# Calculated band gap, mean nearest-neighbour distance and density of crystals that contain chlorine

In a series of SIESTA calculations with RPBE, the band gap, mean nearest-neighbour distance and density were determined for 18 crystals that contain chlorine, and the table summarizes the outcome. The column giving the mean atomic mass is determined by the formula of each crystal rather than by the calculations.

| crystal | structure | band gap (eV) | mean nearest-neighbour distance (Å) | mean atomic mass (u) | density (g/cm³) |
|---|---|---|---|---|---|
| Cs2NaLaCl6 | Fm-3m | 4.5 | 3.050 | 64.0 | 2.93 |
| CsRbPtCl6 | F-43m | 1.9 | 2.675 | 69.6 | 3.60 |
| Ba2Cl2O | Cmmm | 3.1 | 2.905 | 72.3 | 3.99 |
| Rb2PtCl6 | Fm-3m | 1.9 | 2.661 | 64.3 | 3.47 |
| LaClO | P4/nmm | 4.3 | 2.700 | 63.5 | 5.11 |
| Cs2LaAgCl6 | Fm-3m | 3.6 | 3.041 | 72.5 | 3.38 |
| Cs2LaTlCl6 | Fm-3m | 3.9 | 3.111 | 82.2 | 3.28 |
| Cs2PbCl6 | Fm-3m | 1.1 | 2.904 | 76.2 | 3.48 |
| CaPdCl6 | R-3 | 1.0 | 2.436 | 44.9 | 2.85 |
| CaNiPCl | I-4m2 | 0.0 | 2.529 | 41.3 | 3.28 |
| MgNiPCl | I-4m2 | 0.0 | 2.452 | 37.4 | 3.36 |
| BaPbCl2F2 | R-3m | 3.6 | 2.871 | 75.6 | 4.41 |
| HfNbCl6 | Fm-3m | 0.0 | 2.471 | 60.5 | 3.32 |
| LaLuCl2O2 | Imma | 4.6 | 2.557 | 69.5 | 5.96 |
| Cs2LiLaCl6 | Fm-3m | 4.4 | 2.953 | 62.4 | 3.09 |
| LuClO | P4/nmm | 4.7 | 2.496 | 75.5 | 6.17 |
| TiNbCl6 | Fm-3m | 0.0 | 2.426 | 44.2 | 2.56 |
| LiNiClO6 | P312 | 1.0 | 1.803 | 21.9 | 3.46 |

Within the table, Cs2LaTlCl6 has the largest mean nearest-neighbour distance, at 3.111 Å, while LiNiClO6 has the smallest, at 1.803 Å. As a rule, though not without exceptions, the crystals with a larger mean nearest-neighbour distance are also those with a higher mean atomic mass. Not all crystals follow the trend, as Cs2LiLaCl6 and LuClO show. The mean nearest-neighbour distance is larger for Cs2LiLaCl6 (2.953 Å versus 2.496 Å), but the mean atomic mass of Cs2LiLaCl6, 62.4 u, is lower than that of LuClO, 75.5 u. Another exception is found when Cs2NaLaCl6 is compared with BaPbCl2F2. With 3.050 Å against 2.871 Å, Cs2NaLaCl6 has the larger mean nearest-neighbour distance of the two, yet its mean atomic mass is lower, namely 64.0 u as opposed to 75.6 u for BaPbCl2F2. With mean nearest-neighbour distance values of 2.529 Å and 2.496 Å, CaNiPCl and LuClO are nearly equal in this respect, while their mean atomic mass values, 41.3 u and 75.5 u, are clearly apart.